### Point defects in crystals that contain magnesium: calculated distance to the site's neighbours, change in volume per atom and density of states near the Fermi level

Listed are 11 point defects in crystals that contain magnesium with their distance to the site's neighbours, change in volume per atom and density of states near the Fermi level, as calculated by PBE in the unnamed plane-wave code.

```json
[
  {"crystal": "PrMg2", "crystal structure": "cubic Laves", "defect": "12.5% Ca", "mean distance to neighbours (Å)": 3.69, "change in volume (%)": 0.41, "DOS within 0.4 eV of the Fermi level (states/eV per atom)": 2.17},
  {"crystal": "MgCu5S6", "crystal structure": "Cm", "defect": "20% Al", "mean distance to neighbours (Å)": 2.30, "change in volume (%)": 2.56, "DOS within 0.4 eV of the Fermi level (states/eV per atom)": 0.62},
  {"crystal": "MgNi4S8", "crystal structure": "R-3m", "defect": "Cu-doped, cell of 26 atoms", "mean distance to neighbours (Å)": 2.40, "change in volume (%)": 1.47, "DOS within 0.4 eV of the Fermi level (states/eV per atom)": 0.50},
  {"crystal": "MgIn3", "crystal structure": "I4/mmm", "defect": "Cd-doped, cell of 36 atoms", "mean distance to neighbours (Å)": 3.27, "change in volume (%)": -0.35, "DOS within 0.4 eV of the Fermi level (states/eV per atom)": 0.45},
  {"crystal": "Mg5Al3", "crystal structure": "Amm2", "defect": "Cd-doped, cell of 64 atoms", "mean distance to neighbours (Å)": 3.09, "change in volume (%)": 0.44, "DOS within 0.4 eV of the Fermi level (states/eV per atom)": 0.43},
  {"crystal": "Mg6InAg", "crystal structure": "P4/mmm", "defect": "Li-doped, cell of 32 atoms", "mean distance to neighbours (Å)": 3.14, "change in volume (%)": -0.60, "DOS within 0.4 eV of the Fermi level (states/eV per atom)": 0.40},
  {"crystal": "Sr2MgReO6", "crystal structure": "Fm-3m", "defect": "F-doped, cell of 40 atoms", "mean distance to neighbours (Å)": 2.08, "change in volume (%)": 0.63, "DOS within 0.4 eV of the Fermi level (states/eV per atom)": 0.33},
  {"crystal": "Mg2ZnAg", "crystal structure": "Heusler", "defect": "Cd-doped, cell of 32 atoms", "mean distance to neighbours (Å)": 2.94, "change in volume (%)": 0.86, "DOS within 0.4 eV of the Fermi level (states/eV per atom)": 0.31},
  {"crystal": "CaMgHf2P4", "crystal structure": "P4/mmm", "defect": "In-doped, cell of 64 atoms", "mean distance to neighbours (Å)": 2.71, "change in volume (%)": 0.42, "DOS within 0.4 eV of the Fermi level (states/eV per atom)": 0.25},
  {"crystal": "MgRuSn4", "crystal structure": "I4/mcm", "defect": "Ag-doped, cell of 24 atoms", "mean distance to neighbours (Å)": 2.99, "change in volume (%)": -0.44, "DOS within 0.4 eV of the Fermi level (states/eV per atom)": 0.24},
  {"crystal": "MgBe8CdCu2", "crystal structure": "P-4m2", "defect": "Au-doped, cell of 48 atoms", "mean distance to neighbours (Å)": 2.68, "change in volume (%)": 1.16, "DOS within 0.4 eV of the Fermi level (states/eV per atom)": 0.18}
]
```

No clear relation between the density of states near the Fermi level and the distance to the site's neighbours is found in this table. Values of the density of states near the Fermi level range from 0.18 states/eV per atom for Au-doped MgBe8CdCu2 to 2.17 states/eV per atom for PrMg2 with 12.5% Ca.